### Minimum direct gaps for a set of crystals that contain nitrogen

For 7 crystals that contain nitrogen, the minimum direct gaps were calculated with PBEsol using Elk. The results are collected in the following table. All calculations start from geometries relaxed with PBE. The mean atomic mass is not a product of the calculations. It is fixed by the chemical formula.

| crystal | mean atomic mass (u) | minimum direct gap (eV) |
|---|---|---|
| Sc3GaN4 (P4/mmm) | 32.58 | 0.2 |
| Sc3InN4 (P4/mmm) | 38.21 | 0.3 |
| ScAlN2 (P4/mmm) | 24.99 | 0.7 |
| YN (zinc blende) | 51.46 | 2.1 |
| ScAl3N4 (P-43m) | 22.74 | 3.6 |
| AlN (NiAs type) | 20.49 | 4.8 |
| AlN (rock salt) | 20.49 | 5.4 |

- Of the crystals in the table, AlN (rock salt) has the largest minimum direct gap (5.4 eV) and Sc3GaN4 the smallest (0.2 eV).
- On the whole, the mean atomic mass is lower where the minimum direct gap is larger, though the tendency is not strict.
- YN and Sc3GaN4 run against this tendency. YN has the larger minimum direct gap of the two (2.1 eV against 0.2 eV), yet its mean atomic mass is higher (51.46 u against 32.58 u).
- Of the crystals in the table, 4 contain scandium. Their mean minimum direct gap is 1.2 eV, while that of the other crystals is 4.1 eV.